## A table of minimum direct gap, density and formation energy for crystals of three elements

Collected here are the minimum direct gap, density and formation energy of 18 crystals of three elements, as obtained from LDA calculations in CP2K. No calculation is needed for the mean atomic mass, which is given by the formula.

| crystal | structure | minimum direct gap (eV) | mean atomic mass (u) | density (g/cm³) | formation energy (eV/atom) |
|---|---|---|---|---|---|
| B4AsN3 | P-6m2 | 0.4 | 20.02 | 3.037 | -0.02 |
| Si2GeC | I-42d | 0.5 | 35.20 | 4.051 | 0.12 |
| Ge2Pb3Te5 | R-3m | 0.5 | 140.49 | 7.949 | -0.23 |
| Mg6As3P | R-3m | 0.6 | 40.16 | 2.932 | -0.37 |
| CdGeP2 | I-42d | 0.9 | 61.75 | 4.752 | -0.09 |
| B2PN | C2/m | 1.0 | 16.65 | 2.323 | -0.38 |
| Zn2Sn3O8 | C2/m | 1.5 | 47.30 | 6.560 | -1.70 |
| Al3InP4 | P-43m | 1.7 | 39.96 | 3.145 | -0.53 |
| Si7SnC8 | Pm | 1.7 | 25.71 | 4.001 | -0.06 |
| MgZnO2 | Pmc2_1 | 1.9 | 30.42 | 4.339 | -2.19 |
| CdPbI4 | R-3m | 2.1 | 137.87 | 6.268 | -0.95 |
| Na3I2Br | P4/mmm | 2.4 | 67.11 | 3.936 | -1.52 |
| ScAl2N3 | P3m1 | 3.0 | 23.49 | 3.428 | -1.75 |
| Ge2SiN4 | P2_1/m | 3.6 | 32.77 | 4.807 | -0.81 |
| MgCN2 | I-42d | 4.2 | 16.08 | 2.020 | -0.68 |
| MgSiN2 | Pna2_1 | 4.7 | 20.10 | 3.184 | -1.50 |
| Mg3ZnF8 | Pmmm | 5.2 | 24.19 | 3.701 | -3.36 |
| AlPO4 | P6_422 | 5.5 | 20.33 | 2.409 | -2.84 |

At one end of the range lies AlPO4, with a minimum direct gap of 5.5 eV. At the other lies B4AsN3, with 0.4 eV. On the whole, a higher formation energy goes with a smaller minimum direct gap in this table. For MgCN2 and Zn2Sn3O8 the tendency does not hold. With -0.68 eV/atom, the formation energy of MgCN2 is higher than the -1.70 eV/atom of Zn2Sn3O8, yet its minimum direct gap, 4.2 eV, is larger than 1.5 eV.